Each row gives the calculated mean nearest-neighbour distance and surface energy for one of 7 films that contain indium. The calculations used PET-OMat-S, run in UPET.

```
crystal	crystal structure	film	mean nearest-neighbour distance (Å)	surface energy (J/m²)
Y2In(10-10)	P6_3/mmc	4.6 Å	3.14	1.044
InAs(110)	zinc blende	15.1 Å	2.67	0.450
In2Ni3Bi2(010)	C2/m	10.4 Å	2.62	0.823
AlGaInAs3(010)	Imm2	8.2 Å	2.51	0.547
Al2InAs3(100)	I-4m2	8.2 Å	2.50	0.600
InCuSe2(110)	I-42d	4.2 Å	2.46	0.278
CuInS2(11-20)	P3m1	5.9 Å	2.32	0.318
```

- A higher surface energy generally goes with a larger mean nearest-neighbour distance.
- The trend does not hold for Al2InAs3(100) against InAs(110). Although Al2InAs3(100) has a higher surface energy, 0.600 J/m² compared with 0.450 J/m², its mean nearest-neighbour distance of 2.50 Å is smaller than the 2.67 Å of InAs(110).
- Y2In(10-10) shows the largest mean nearest-neighbour distance of the set, 3.14 Å, and CuInS2(11-20) the smallest, 2.32 Å.